### A table of calculated elastic constant C11 and shear modulus for crystals of space group I4mm

The table lists the elastic constant C11 and shear modulus of 10 crystals of space group I4mm, calculated with PET-OMAD-S in UPET.

```
crystal     C11 (GPa)  shear modulus (GPa)
SrAgGe3            82                   21
Pt6BiSb           232                   43
Ti3NbGe2          171                   54
TiTaWC3           518                  159
Cu2AuPdSn2        144                   29
ZrHfAlN3          460                  164
MgGa3Pt            94                   27
Zr3Hf3WN7         429                  127
ZrW3Si7Ge         379                  134
SrPdGe3           104                   27
```

The data showed a general tendency for the shear modulus to be higher where the elastic constant C11 was higher. One deviation concerned Pt6BiSb and Ti3NbGe2. Although Pt6BiSb had the higher elastic constant C11, with 232 GPa against 171 GPa, its shear modulus (43 GPa) was lower than that of Ti3NbGe2 (54 GPa). For the 3 crystals that contain zirconium, the mean shear modulus came to 142 GPa. For the remaining crystals it came to 51 GPa.